I ran LDA calculations in Quantum ESPRESSO for 7 crystals that contain nitrogen, and the table collects the resulting densities of states near the Fermi level. The structures themselves come from an earlier relaxation with PBEsol. The mean atomic mass is not a result of the calculations. I read it off the formula.

| crystal | DOS within 0.2 eV of the Fermi level (states/eV per atom) | mean atomic mass (u) |
|---|---|---|
| TaN (WC type) | 0.038 | 97 |
| TiMoN (I4_1md) | 0.818 | 53 |
| Ta2NbN3 (P-62m) | 0.127 | 83 |
| Pb2IN (R-3m) | 0.147 | 139 |
| TaNbN2 (Pmm2) | 0.071 | 75 |
| ZrHfTiN3 (Imm2) | 0.377 | 60 |
| Mn2Co2N (Cmmm) | 0.792 | 48 |

- TiMoN has the highest density of states near the Fermi level here (0.818 states/eV per atom), while TaN sits at the other end with 0.038 states/eV per atom.
- As a rule of thumb, the density of states near the Fermi level and the mean atomic mass pull in opposite directions here: where the density of states near the Fermi level is higher, the mean atomic mass tends to be lower.
- Pb2IN and TaNbN2 break the pattern. With 0.147 states/eV per atom, Pb2IN has the higher density of states near the Fermi level (against 0.071 states/eV per atom for TaNbN2), while its mean atomic mass of 139 u is higher than the 75 u of TaNbN2.
- The 3 crystals that contain tantalum have a mean density of states near the Fermi level of 0.079 states/eV per atom, the others one of 0.533 states/eV per atom.